Volume per atom and density of crystals of space group Pm: calculated values

The table lists the volume per atom and density of 19 crystals of space group Pm, which I calculated with PBE in VASP 6.6.1. The mean atomic mass is not a calculated result but follows from the formula.

```
crystal   volume per atom (Å³)  mean atomic mass (u)  density (g/cm³)
Be3H                      7.89                     7              1.5
BeB                       7.69                    10              2.1
BaBe5H10                  9.23                    12              2.2
P                        19.55                    31              2.6
SiC                      10.64                    20              3.1
Sc2BP3                   15.43                    32              3.5
Al5GaAs6                 23.62                    55              3.8
Al4B3Sb                  14.10                    33              3.9
GaAl3As4                 23.60                    56              4.0
Ga5InP6                  21.76                    54              4.1
Ga4AsP3                  21.57                    56              4.3
Ga4As3P                  22.98                    67              4.8
Ga4PN3                   13.79                    44              5.3
BaTiO3                   13.66                    47              5.7
GeSn3Te4                 32.27                   117              6.0
AlTl2O4                  16.74                    71              7.1
SnPbO2                   20.40                    89              7.3
CoOsP3                   15.11                    68              7.5
TaSi2                    16.49                    79              8.0
```

The highest density I found is that of TaSi2 (8.0 g/cm³). The lowest density is that of Be3H (1.5 g/cm³). As a tendency, I see a higher density in the crystals whose mean atomic mass is higher.

Compared with Ga4PN3, GaAl3As4 has a higher mean atomic mass (56 u against 44 u) and still a density that is lower (4.0 g/cm³ against 5.3 g/cm³). Although the atoms of GaAl3As4 are heavier than those of Ga4PN3, GaAl3As4 has the lower density. This is because its volume per atom is larger (23.60 Å³ against 13.79 Å³). Ga4As3P and CoOsP3 have nearly the same mean atomic mass (67 u and 68 u) but clearly different densities (4.8 g/cm³ and 7.5 g/cm³). Split by whether they contain beryllium, the crystals give mean densities of 1.9 g/cm³ (the 3 that do) and 5.1 g/cm³ (the rest).